Comparing band gap, minimum optical phonon frequency and Poisson's ratio across crystals that contain beryllium

For 14 crystals that contain beryllium, we worked out the band gap, minimum optical phonon frequency and Poisson's ratio. The method was PBEsol, and the program was VASP. The table shows the values.

| crystal | structure | band gap (eV) | min. optical phonon at Γ (cm⁻¹) | Poisson's ratio |
|---|---|---|---|---|
| BeSe | NiAs type | 0.432 | −163.8 | 0.3535 |
| BeS2 | Cccm | 1.091 | 120.0 | 0.3310 |
| BePd2 | I4/mmm | 0.000 | 109.0 | 0.3261 |
| BeCd2Se3 | Cc | 1.256 | 41.5 | 0.3300 |
| LiBeP | P4/nmm | 1.056 | 196.5 | 0.2152 |
| Mg2BeCdS4 | Cm | 2.463 | 54.6 | 0.3475 |
| BeSnP2 | I-42d | 0.799 | 98.2 | 0.2306 |
| Na2Be2SbAs | P-6m2 | 0.662 | 56.6 | 0.2128 |
| Be3CdSeS3 | R3m | 0.733 | 45.8 | 0.2788 |
| ZrBeSi | P6_3/mmc | 0.000 | 187.5 | 0.1731 |
| Ta3Be2 | P4/mbm | 0.000 | 107.4 | 0.2636 |
| BeCd2Te2Se | P3m1 | 0.523 | 22.8 | 0.3793 |
| BeS | wurtzite | 3.449 | 156.8 | 0.2256 |
| BeCdTeSe | Pmm2 | 0.987 | 64.4 | 0.3119 |

- Of all the crystals, LiBeP has the highest minimum optical phonon frequency (196.5 cm⁻¹). BeSe has the lowest minimum optical phonon frequency (−163.8 cm⁻¹).
- In most cases, a higher minimum optical phonon frequency goes with a lower Poisson's ratio. There may be exceptions.
- BeS2 does not fit the trend when compared with Na2Be2SbAs. It has the higher minimum optical phonon frequency of the two (120.0 cm⁻¹ and 56.6 cm⁻¹). However, its Poisson's ratio is higher (0.3310 and 0.2128).
- The mean minimum optical phonon frequency is 2.1 cm⁻¹ for the 5 crystals that contain selenium. It is 120.7 cm⁻¹ for the other crystals.

The table lists the phonon frequencies. Negative numbers here mean imaginary frequencies. So a negative entry tells us that the structure is not stable in this form.